## Band gap, effective hole mass and mean nearest-neighbour distance of crystals of two elements

Below are the band gap, effective hole mass and mean nearest-neighbour distance for 10 crystals of two elements. I computed every value with HSE06 in VASP.

```
crystal,band gap (eV),hole mass (mₑ),mean nearest-neighbour distance (Å)
SrO (rock salt),4.77,0.848,2.583
AlN (rock salt),6.09,0.558,2.015
SnO2 (Pa-3),2.65,1.817,2.080
GeSe2 (P3_121),2.16,0.821,2.374
CaF2 (fluorite),9.31,1.976,2.372
SiC (zinc blende),2.25,0.465,1.882
BaSe (CsCl type),2.11,0.374,3.435
PbSe (rock salt),0.81,0.134,3.086
Ag3P (ReO3 type),2.00,0.658,2.406
SiO2 (I-42d),7.59,2.511,1.609
```

As a rough rule, a larger band gap comes with a larger effective hole mass in these crystals. Compare AlN and SnO2. The band gap of AlN is larger (6.09 eV against 2.65 eV), and still its effective hole mass is smaller (0.558 mₑ against 1.817 mₑ).